**The maximum atomic spin moment and gap between filled and empty levels of point defects in crystals that contain oxygen**

The table below lists the maximum atomic spin moment and gap between filled and empty levels of 8 point defects in crystals that contain oxygen, all of which I calculated with PBE0 in the unnamed code. The atomic positions and cell shapes come from a relaxation that I had done before with PBEsol.

```
crystal    crystal structure                                             defect  max. spin moment of an atom (μB)  gap between filled and empty levels (eV)
ZrSiO4                  Imm2  12.5% Sb, −1.5% biaxial strain in the (110) plane                               0.2                                       2.7
ScSbO4                   I-4                                            6.25% F                               0.2                                       2.8
WPbO4                 I4_1/a                          P-doped, cell of 24 atoms                               0.3                                       1.8
LuAsO4              I4_1/amd                         Mo-doped, cell of 48 atoms                               0.4                                       2.7
SiGeO4                  Cmmm                   F interstitial, cell of 25 atoms                               0.6                                       4.4
HfO2                  P2_1/c                       Hf vacancy, cell of 23 atoms                               0.8                                       0.0
KLaRu2O6                Amm2                         Ta-doped, cell of 30 atoms                               1.2                                       1.2
Ti2CoNiO6                 R3         Ti vacancy (site 2 of 2), cell of 39 atoms                               2.9                                       3.2
```

As far as this table shows, the maximum atomic spin moment does not follow the gap between filled and empty levels in any obvious way. At the top of the range for gap between filled and empty levels is the F interstitial in SiGeO4 with 4.4 eV, and at the bottom is the Hf vacancy in HfO2 with 0.0 eV.